# Calculated formation energy, volume per atom, band gap and effective hole mass for crystals of space group Cm

This entry collects formation energy, volume per atom, band gap and effective hole mass of 10 crystals of space group Cm, each obtained with r2SCAN+D3(BJ) in VASP.

| crystal | formation energy (eV/atom) | volume per atom (Å³) | band gap (eV) | hole mass (mₑ) |
|---|---|---|---|---|
| ZrHfSe3S | -1.6475 | 24.65 | 0.8 | 0.30 |
| ZnCdBr2Cl2 | -1.2663 | 24.97 | 3.8 | 1.11 |
| Ga8Se5S3 | -0.7268 | 23.43 | 1.7 | 0.39 |
| ZrSn3Se7S | -0.6984 | 25.91 | 0.5 | 0.93 |
| In3Se2S | -0.6874 | 28.50 | 1.0 | 0.27 |
| Mo3TeSe5 | -0.6676 | 21.35 | 1.0 | 0.99 |
| Al3Tl3TeSe5 | -0.5453 | 28.78 | 1.1 | 0.30 |
| W3MoTe4Se4 | -0.3798 | 23.26 | 1.0 | 1.16 |
| Bi6Te3Se2S4 | -0.3435 | 29.57 | 1.3 | 0.79 |
| WMoTe4 | -0.1938 | 25.64 | 1.0 | 1.34 |

- The band gaps span 0.5 eV (ZrSn3Se7S) to 3.8 eV (ZnCdBr2Cl2).
- No clear link between volume per atom and band gap appears among these crystals.
- A close volume per atom, 24.65 Å³ against 24.97 Å³, does not give ZrHfSe3S and ZnCdBr2Cl2 a close band gap, which is 0.8 eV against 3.8 eV.

Not every crystal listed here has necessarily been made. Some are known only from calculations, which cannot show whether synthesis is possible.